### Calculated maximum atomic spin moments across crystals that contain oxygen

Calculations with r2SCAN in VASP 6.6.1 supply the maximum atomic spin moments of the 12 crystals that contain oxygen gathered in the following table. All structures had first been relaxed with PBE+U. As for the mean atomic mass, it follows from the formula and involves no calculation.

```
crystal       structure  mean atomic mass (u)  max. spin moment of an atom (μB)
CaCo2B2O7           R3c                 24.30                              2.96
Na4Cr3Fe3O12       F222                 27.61                              3.92
Ca2VNiO6          Fm-3m                 28.58                              1.03
NaTi2Ni6O13         R-3                 30.86                              1.15
Co3BAsO7             Cm                 31.21                              2.69
V5AgO8             Pmna                 35.04                              1.97
InFeCoO4           Imma                 41.94                              4.11
V3Ag2SbO8          C2/m                 44.17                              1.84
Rb3Mn2O4           Cmcm                 47.81                              3.45
Sr3MnInO6          C2/c                 48.06                              3.70
Rb5FeNi2O6        I-42d                 49.75                              3.78
VAgAu2O4           C2/c                 77.09                              0.00
```

Here the maximum atomic spin moment and the mean atomic mass appear to vary independently of each other. With 4.11 μB, InFeCoO4 has the largest maximum atomic spin moment in the table, and VAgAu2O4 has the smallest, at 0.00 μB.